Calculated distance to the site's neighbours and change in volume per atom of mercury-doped crystals

Below are calculated values of distance to the site's neighbours and change in volume per atom for 8 mercury-doped crystals. The calculations used SevenNet-l3i5 in SevenNet.

```
crystal,crystal structure,defect,mean distance to neighbours (Å),change in volume (%)
Al2InN3,P3m1,"Hg-doped, cell of 36 atoms",2.270,2.7
ZnS,P6_3mc,"Hg-doped, cell of 32 atoms",2.535,1.9
NbAlRu2,Heusler,"Hg-doped, cell of 32 atoms",2.793,1.1
GaInP2,P3m1,"Hg-doped, cell of 36 atoms",2.578,1.1
GaInO3,P6_3/mmc,"Hg-doped, cell of 40 atoms",2.322,1.0
AlGaIn3P5,R3m,"Hg-doped, cell of 40 atoms",2.573,0.7
Li2CdPb,Heusler,"Hg-doped, cell of 32 atoms",2.929,0.3
LiAl,R-3m,"Hg-doped, +2% biaxial strain in the (111) plane, cell of 32 atoms",2.799,0.3
```

In this table, the distance to the site's neighbours tends to be smaller where the change in volume per atom is larger. Hg-doped NbAlRu2 and Hg-doped AlGaIn3P5 do not fit the tendency. The change in volume per atom is 1.1 % for Hg-doped NbAlRu2 and 0.7 % for Hg-doped AlGaIn3P5. The distance to the site's neighbours is 2.793 Å for Hg-doped NbAlRu2 and 2.573 Å for Hg-doped AlGaIn3P5, so the distance to the site's neighbours of Hg-doped NbAlRu2 is larger.